Table: maximum atomic spin moment and gap between filled and empty levels of point defects in crystals that contain oxygen

We ran SCAN+rVV10 calculations in VASP 6.6.1 for 10 point defects in crystals that contain oxygen. The table gives the resulting maximum atomic spin moment and gap between filled and empty levels for each of them. The atomic positions and cell shapes were relaxed with r2SCAN first.

```
crystal    crystal structure                               defect  max. spin moment of an atom (μB)  gap between filled and empty levels (eV)
GeO2                P4_12_12           Co-doped, cell of 24 atoms                             3.208                                     1.512
CrIn2TeO8               Cmmm            F-doped, cell of 24 atoms                             2.810                                     0.265
WO3                   P4/nmm           La-doped, cell of 32 atoms                             0.850                                     1.021
HfO2                  P2_1/c                             12.5% Cd                             0.466                                     0.040
CaCdC2O6                 R-3           Ag-doped, cell of 40 atoms                             0.419                                     0.000
Ba3V2O8                 R-3m           Hf-doped, cell of 26 atoms                             0.358                                     0.628
ZrO2                P4_2/nmc                             12.5% Ag                             0.296                                     0.446
Ag3SeNO3                 R3c           Br-doped, cell of 32 atoms                             0.193                                     0.000
Ba2LaNbO6               I4/m  Ba-on-La antisite, cell of 40 atoms                             0.145                                     0.000
Ba2LaTaO6                R-3           Ti-doped, cell of 40 atoms                             0.124                                     0.000
```

On the whole, a larger maximum atomic spin moment tends to come with a larger gap between filled and empty levels. F-doped CrIn2TeO8 and Hf-doped Ba3V2O8 go against this tendency. With a maximum atomic spin moment of 2.810 μB, F-doped CrIn2TeO8 is above Hf-doped Ba3V2O8 (0.358 μB), while the gap between filled and empty levels of F-doped CrIn2TeO8, 0.265 eV, is smaller than that of Hf-doped Ba3V2O8, 0.628 eV.